Mean nearest-neighbour distance and work function in films with (11-20) faces, calculated values

The table lists 14 films with (11-20) faces. For each crystal it gives the mean nearest-neighbour distance and work function. All values were calculated with PBEsol in VASP.

```
crystal,crystal structure,film,mean nearest-neighbour distance (Å),work function (eV)
LiMg7(11-20),P-6m2,6.3 Å,3.0579,3.346
ZrMoN2(11-20),P-6m2,5.9 Å,2.0783,3.781
CdAg(11-20),–,"8 Å, Ag at the surface",2.8315,4.189
Ti2Pt2SiGe(11-20),R3m,6.2 Å,2.4678,4.324
TiWN2(11-20),P-6m2,7.1 Å,2.0659,4.326
CrSe(11-20),NiAs type,7.4 Å,2.4872,4.327
AlCuAg2(11-20),P3m1,8.5 Å,2.5463,4.394
AlAg(11-20),R-3m,8.8 Å,2.7159,4.447
WMoN2(11-20),P-6m2,7.1 Å,2.1025,4.519
CoRh(11-20),WC type,9.2 Å,2.4676,4.601
Mg2ZnCdS4(11-20),R-3m,5.5 Å,2.5017,4.696
NiTeSe(11-20),P3m1,7.4 Å,2.3664,4.816
CoNiPt(11-20),P3m1,5.2 Å,2.3829,4.863
AlAs(11-20),NiAs type,7.5 Å,2.5827,5.387
```

The mean nearest-neighbour distance and the work function seem unrelated in this set. AlCuAg2(11-20) and AlAs(11-20) have nearly the same mean nearest-neighbour distance, 2.5463 Å and 2.5827 Å. Their work function differs clearly, 4.394 eV against 5.387 eV.